# Crystals that contain indium: density and bulk modulus

For 12 crystals that contain indium, the table gives the density and bulk modulus. These are calculated values, obtained with PET-OMAD-S in UPET.

| crystal | density (g/cm³) | bulk modulus (GPa) |
|---|---|---|
| Al3Ga2In4Sb3As6 (Cm) | 5.09 | 53 |
| AlGaInSb3 (P1) | 5.22 | 45 |
| ScInN2 (R3m) | 5.26 | 136 |
| AlGa2InSb4 (Pm) | 5.30 | 48 |
| Sc4InN5 (I4/m) | 5.30 | 197 |
| Ga3In5Sb5P3 (Pm) | 5.38 | 51 |
| Ga2In5As6N (R3m) | 5.65 | 60 |
| InP (WC type) | 5.74 | 70 |
| Sc2AlIn3N6 (C2/m) | 6.63 | 190 |
| La3InN (Pm-3m) | 6.85 | 66 |
| In2PbP2 (Cmcm) | 6.91 | 44 |
| InTlN2 (Cm) | 8.77 | 115 |

The density ranges from 5.09 g/cm³ for Al3Ga2In4Sb3As6 up to 8.77 g/cm³ for InTlN2. If we sort the crystals by density, their bulk modulus follows no clear pattern.